**Films with (001) faces: calculated maximum atomic spin moment and surface energy**

Using LDA within VASP, we calculated the maximum atomic spin moment and surface energy of 11 films with (001) faces. The results are collected in the table.

| crystal | crystal structure | film | max. spin moment of an atom (μB) | surface energy (J/m²) |
|---|---|---|---|---|
| MnSe(001) | rock salt | 12.8 Å | 3.811 | 0.476 |
| MnZnTe2(001) | Pnnm | 8.3 Å | 3.701 | 0.486 |
| GdSb(001) | rock salt | 12.2 Å | 6.779 | 0.710 |
| GdN(001) | rock salt | 12.2 Å | 6.810 | 1.107 |
| MnMoO4(001) | P2/c | 9.5 Å | 3.240 | 1.445 |
| NiWO4(001) | P2/c | 9.7 Å | 1.410 | 1.627 |
| MnGe(001) | P2_13 | 6.9 Å | 2.537 | 1.932 |
| MnSi(001) | P2_13 | 8.9 Å | 2.396 | 2.782 |
| Co3Cu2(001) | Immm | 12.1 Å | 1.635 | 3.291 |
| Fe(001) | bcc | 13.8 Å | 2.495 | 3.435 |
| FeB(001) | Pnma | 3.9 Å | 2.117 | 3.599 |

With some exceptions, the crystals with a larger maximum atomic spin moment show a lower surface energy. This tendency is not without exceptions. Although Fe(001) has the larger maximum atomic spin moment (2.495 μB against 1.410 μB for NiWO4(001)), its surface energy of 3.435 J/m² is higher than that of NiWO4(001), 1.627 J/m². The maximum atomic spin moment ranges from 1.410 μB for NiWO4(001) to 6.810 μB for GdN(001). The comparison of MnGe(001) with Fe(001) is instructive: the maximum atomic spin moment is practically equal (2.537 μB versus 2.495 μB), while the surface energy differs clearly (1.932 J/m² versus 3.435 J/m²).